Computed density of states near the Fermi level and surface energy for films with (11-20) faces

For 19 films with (11-20) faces, the density of states near the Fermi level and surface energy were calculated with PBEsol, using Quantum ESPRESSO. The results are given in the following table.

| crystal | crystal structure | film | DOS within 0.2 eV of the Fermi level (states/eV per atom) | surface energy (J/m²) |
|---|---|---|---|---|
| Nb2CN(11-20) | P-6m2 | 6.0 Å | 0.65 | 3.0 |
| Al3Rh(11-20) | P-6m2 | 7.3 Å | 0.60 | 1.6 |
| TaW2C3(11-20) | P-6m2 | 7.3 Å | 0.56 | 3.7 |
| CoNiPd(11-20) | P3m1 | 3.9 Å | 1.39 | 2.3 |
| Zr2AlC(11-20) | P6_3/mmc | 4.9 Å | 0.84 | 2.2 |
| In2NiCu2Au(11-20) | P3m1 | 8.8 Å | 0.41 | 1.0 |
| V2CO(11-20) | R-3m | 5.9 Å | 0.69 | 2.6 |
| Al2Co(11-20) | CdI2 type | 4.1 Å | 0.90 | 1.8 |
| CoNi(11-20) | WC type | 8.6 Å | 1.31 | 2.9 |
| TaSiC2(11-20) | P3m1 | 4.8 Å | 0.29 | 2.1 |
| ZrTi2CN2(11-20) | P3m1 | 7.7 Å | 0.38 | 3.0 |
| Cd2NF(11-20) | R-3m | 5.2 Å | 0.48 | 1.1 |
| PtRh(11-20) | R-3m | 6.8 Å | 1.88 | 2.5 |
| TaWN2(11-20) | P-6m2 | 4.3 Å | 0.95 | 2.8 |
| TaP(11-20) | WC type | 13.1 Å | 0.42 | 2.9 |
| Si4GeC(11-20) | P3m1 | 5.5 Å | 0.30 | 1.1 |
| NiS(11-20) | R3m | 18.8 Å | 0.44 | 0.8 |
| Sc2In(11-20) | P6_3/mmc | 7.5 Å | 1.40 | 1.3 |
| MoN(11-20) | P6_3/mmc | 5.7 Å | 0.57 | 2.6 |

The density of states near the Fermi level was highest for PtRh(11-20), at 1.88 states/eV per atom, and lowest for TaSiC2(11-20), at 0.29 states/eV per atom. The values in the table gave no indication that the surface energy depended on the density of states near the Fermi level in a systematic way. Separating the 3 crystals that contain cobalt from the others gave a mean density of states near the Fermi level of 1.20 states/eV per atom for the former and 0.68 states/eV per atom for the latter.